For 6 crystals of space group Fd-3m, the mean nearest-neighbour distance and density were calculated with PBEsol+U in Quantum ESPRESSO. The values are given below. Values of mean atomic mass follow directly from the chemical formula.

| crystal | mean nearest-neighbour distance (Å) | mean atomic mass (u) | density (g/cm³) |
|---|---|---|---|
| CO2 | 1.3651 | 15 | 2.33 |
| SiO2 | 1.6060 | 20 | 1.96 |
| TiO2 | 1.8072 | 27 | 1.82 |
| GeO2 | 1.7183 | 35 | 2.78 |
| TiS2 | 2.4217 | 37 | 3.23 |
| SnO2 | 1.9182 | 50 | 2.88 |

As a rule, the mean nearest-neighbour distance rises with the mean atomic mass in this table. GeO2 and TiO2 run against this. GeO2 has the higher mean atomic mass (35 u against 27 u), but its mean nearest-neighbour distance, 1.7183 Å, is smaller than the 1.8072 Å of TiO2. The largest mean nearest-neighbour distance in the table is found for TiS2 (2.4217 Å), the smallest for CO2 (1.3651 Å).